Overview of shear modulus, maximum zone-centre phonon frequency without LO shift and elastic constant C11 for crystals that contain bismuth

You'll find 13 crystals that contain bismuth listed below together with their shear modulus, maximum zone-centre phonon frequency without LO shift and elastic constant C11, each calculated with SevenNet-0+D3(BJ) using SevenNet 0.13.0.

\begin{tabular}{lrrrr}
\hline
crystal & structure & shear modulus (GPa) & max. phonon at Γ, no LO shift (cm⁻¹) & C11 (GPa) \\
\hline
LiSn2BiO6 & P4/mmm & 75 & 812 & 290 \\
BiSb3Te3Se3 & R3m & 12 & 171 & 66 \\
NaSn2BiO6 & P4/mmm & 77 & 782 & 282 \\
Sc3BiO6 & R3 & 60 & 627 & 251 \\
Bi3SbSe6 & R3m & 15 & 176 & 70 \\
Bi3SbS6 & R3m & 15 & 262 & 69 \\
KLiBi2O6 & R3 & 47 & 630 & 146 \\
NaZr2BiO6 & P4/mmm & 57 & 763 & 288 \\
Bi4Sb2Te5Se & P3m1 & 13 & 157 & 64 \\
Al2BiAs & P-4m2 & 17 & 305 & 84 \\
NaBiAsBr & R3m & 11 & 164 & 48 \\
LiBiO3 & R-3c & 52 & 600 & 184 \\
In3BiO6 & R3 & 47 & 557 & 232 \\
\hline
\end{tabular}

On the whole, crystals with a higher maximum zone-centre phonon frequency without LO shift also have a higher elastic constant C11, though not without exceptions. KLiBi2O6 has a higher maximum zone-centre phonon frequency without LO shift than In3BiO6 (630 cm⁻¹ against 557 cm⁻¹), but its elastic constant C11, 146 GPa, is lower than that of In3BiO6, 232 GPa. Of all the crystals here, LiSn2BiO6 has the highest maximum zone-centre phonon frequency without LO shift (812 cm⁻¹) and Bi4Sb2Te5Se the lowest (157 cm⁻¹).